**Crystals that contain aluminium: longitudinal speed of sound, maximum zone-centre phonon frequency without LO shift, elastic constant C12 and elastic constant C13**

I ran 13 crystals that contain aluminium through UPET at the PET-OMAD-S level. The table gives their longitudinal speed of sound, maximum zone-centre phonon frequency without LO shift, elastic constant C12 and elastic constant C13.

<table>
<tr><th>crystal</th><th>longitudinal speed of sound (km/s)</th><th>max. phonon at Γ, no LO shift (cm⁻¹)</th><th>C12 (GPa)</th><th>C13 (GPa)</th></tr>
<tr><td>TiAlN2 (I-42d)</td><td>8.84</td><td>632.47</td><td>164.1</td><td>162.33</td></tr>
<tr><td>Sc6AlInN8 (P-42m)</td><td>7.29</td><td>671.08</td><td>123.5</td><td>127.56</td></tr>
<tr><td>AlInO3 (R3c)</td><td>6.98</td><td>670.54</td><td>152.9</td><td>94.20</td></tr>
<tr><td>AlIn2N3 (P-3m1)</td><td>6.78</td><td>591.07</td><td>131.4</td><td>80.98</td></tr>
<tr><td>Al3Cu (I4/mmm)</td><td>5.56</td><td>330.39</td><td>77.7</td><td>59.33</td></tr>
<tr><td>Al2NiCu (R3m)</td><td>5.50</td><td>358.02</td><td>89.8</td><td>81.85</td></tr>
<tr><td>Al3NiPtRh (P4mm)</td><td>5.22</td><td>351.15</td><td>147.0</td><td>165.15</td></tr>
<tr><td>Al3PtRhIr (P4mm)</td><td>5.08</td><td>377.30</td><td>135.3</td><td>176.28</td></tr>
<tr><td>AlGa2As3 (P3m1)</td><td>4.90</td><td>355.56</td><td>40.2</td><td>32.48</td></tr>
<tr><td>CaAl2GaAs (P3m1)</td><td>4.81</td><td>317.07</td><td>43.3</td><td>35.23</td></tr>
<tr><td>AlGaAg2Se4 (I-4)</td><td>3.77</td><td>337.89</td><td>53.9</td><td>50.18</td></tr>
<tr><td>AlAgAu (R3m)</td><td>3.56</td><td>299.29</td><td>88.2</td><td>99.90</td></tr>
<tr><td>AlAgHg2Se4 (I-42m)</td><td>3.35</td><td>335.32</td><td>48.7</td><td>47.65</td></tr>
</table>

Crystals with a higher longitudinal speed of sound mostly have a higher maximum zone-centre phonon frequency without LO shift as well. It's a tendency, not a rule. AlGa2As3 and Al3Cu are a counterexample. With 5.56 km/s against 4.90 km/s, Al3Cu has the higher longitudinal speed of sound. But its maximum zone-centre phonon frequency without LO shift is lower: 330.39 cm⁻¹, against 355.56 cm⁻¹ for AlGa2As3. Of all these crystals, TiAlN2 has the highest longitudinal speed of sound and AlAgHg2Se4 the lowest. The values are 8.84 km/s and 3.35 km/s. I split the table. The 3 crystals that contain nitrogen average 7.64 km/s in longitudinal speed of sound. The remaining ones average 4.87 km/s.